The shear modulus, density and bulk modulus of 14 crystals of space group Cm follow. They were calculated with UPET, using PET-OMAD-S. Unlike the other columns, the mean atomic mass follows from the formula. Whether each crystal can be made remains open. Some appear only on paper.

\begin{tabular}{lrrrr}
\hline
crystal & shear modulus (GPa) & density (g/cm³) & mean atomic mass (u) & bulk modulus (GPa) \\
\hline
TaNbBi2 & 43 & 12.8 & 172.95 & 117.4 \\
AlGaIn2Sb4 & 24 & 5.3 & 101.67 & 45.2 \\
Pt2Sn2SeS7 & 26 & 5.8 & 77.58 & 41.5 \\
TaNb5N6 & 173 & 9.7 & 60.79 & 297.1 \\
TaAl7CuMo2 & 87 & 6.4 & 56.84 & 142.6 \\
Zr2AlWN4 & 106 & 8.5 & 56.16 & 241.9 \\
Mo3Si5Ge & 152 & 6.8 & 55.66 & 196.3 \\
Al6Sb2As3P & 34 & 3.8 & 55.10 & 62.6 \\
Si8Ge6SnC & 48 & 4.1 & 49.45 & 81.8 \\
TaSi3C4 & 115 & 6.1 & 39.16 & 207.5 \\
Si9GeSnC & 48 & 3.3 & 38.01 & 88.0 \\
Al4AsP3 & 41 & 2.7 & 34.47 & 78.7 \\
Sc4Al2InN7 & 135 & 5.0 & 31.90 & 204.9 \\
InB2N3 & 64 & 4.6 & 29.74 & 156.6 \\
\hline
\end{tabular}

The bulk modulus and the shear modulus tend to rise together. A higher bulk modulus usually comes with a higher shear modulus. Not every pair fits. For Zr2AlWN4 the bulk modulus is 241.9 GPa and the shear modulus is 106 GPa. For Mo3Si5Ge they are 196.3 GPa and 152 GPa. The shear modulus of Zr2AlWN4 is lower, although its bulk modulus is higher. The mean shear modulus is 120 GPa for the 4 crystals that contain nitrogen, and 62 GPa for the rest.